Crystals that contain oxygen: band gaps

The table lists band gaps for 12 crystals that contain oxygen, calculated with HSE06 in VASP 6.6.1. The structures used here were relaxed with PBEsol in advance. The formula alone gives the mean atomic mass. It is not a calculated result.

| crystal | mean atomic mass (u) | band gap (eV) |
|---|---|---|
| Bi4PIO4 (C2/m) | 105.78 | 0.86 |
| Na3LiO2 (R-3m) | 17.98 | 2.29 |
| Mg2Pd3O8 (P6_3mc) | 38.14 | 2.51 |
| RbHf2InO6 (P4/mmm) | 65.33 | 3.02 |
| AsO2 (C2/c) | 35.64 | 3.51 |
| ZrTiO4 (P2_1/m) | 33.85 | 4.57 |
| Sr2SnO4 (Cmce) | 51.14 | 4.61 |
| HfSi2SnO8 (I-4m2) | 40.11 | 4.64 |
| Si3SnO8 (Pmmm) | 27.58 | 5.03 |
| LuScTaNbO8 (P2) | 51.81 | 5.31 |
| Zr3HfO8 (C2/m) | 48.35 | 5.36 |
| La5LuO9 (R3) | 67.57 | 5.44 |

No clear link between mean atomic mass and band gap appears in these data. Of all entries, La5LuO9 has the largest band gap and Bi4PIO4 the smallest band gap, at 5.44 eV and 0.86 eV.